**Table of density of states near the Fermi level and minimum optical phonon frequency for crystals that contain potassium**

The following values of density of states near the Fermi level and minimum optical phonon frequency were obtained from PBEsol calculations in VASP for 6 crystals that contain potassium.

```
crystal	structure	DOS within 0.2 eV of the Fermi level (states/eV per atom)	min. optical phonon at Γ (cm⁻¹)
KRh2P2	I4/mmm	0.290	99.09
K2TaBiO6	Amm2	0.268	70.73
KAgMo2C2	P-6m2	0.583	60.31
KNi2Se2	I4/mmm	1.070	50.00
KPbSb	P4/nmm	0.379	38.23
KC2	I4/mmm	1.345	-159.21
```

Among these crystals, the density of states near the Fermi level of KC2 is the highest, at 1.345 states/eV per atom. That of K2TaBiO6 is the lowest, at 0.268 states/eV per atom. Crystals with a higher density of states near the Fermi level tend to have a lower minimum optical phonon frequency. One exception concerns KRh2P2 and K2TaBiO6. The density of states near the Fermi level is higher for KRh2P2 (0.290 states/eV per atom) than for K2TaBiO6 (0.268 states/eV per atom), while the minimum optical phonon frequency of KRh2P2, at 99.09 cm⁻¹, is higher than that of K2TaBiO6, at 70.73 cm⁻¹.

Negative values in the phonon table are to be read as imaginary frequencies. Where one occurs, the structure in this form is not stable.